**Calculated volume per atom, density and band gap of crystals of space group P4_2/nmc**

This page collects volume per atom, density and band gap for 10 crystals of space group P4_2/nmc. All values come from LDA calculations in CP2K 2026.2.

\begin{tabular}{lrrr}
\hline
crystal & volume per atom (Å³) & density (g/cm³) & band gap (eV) \\
\hline
TiO2 & 9.30 & 4.8 & 2.32 \\
Mg4OF6 & 10.13 & 3.4 & 5.16 \\
SnO2 & 11.14 & 7.5 & 1.12 \\
Ca4OF6 & 13.86 & 3.2 & 4.79 \\
Zn3P2 & 17.48 & 4.9 & 0.18 \\
Zn3As2 & 19.42 & 5.9 & 0.00 \\
SiS2 & 19.67 & 2.6 & 1.19 \\
Zn3Sb2 & 23.47 & 6.2 & 0.00 \\
CuI2 & 30.58 & 5.7 & 0.00 \\
ZnI2 & 34.08 & 5.2 & 2.22 \\
\hline
\end{tabular}

At the top of the range for density stands SnO2 with 7.5 g/cm³. At the bottom stands SiS2 with 2.6 g/cm³. As a rule, where the density is higher, the band gap is smaller. The tendency does not hold for SnO2 and CuI2. With 7.5 g/cm³ against 5.7 g/cm³, SnO2 has the higher density, yet its band gap (1.12 eV) is larger than that of CuI2 (0.00 eV).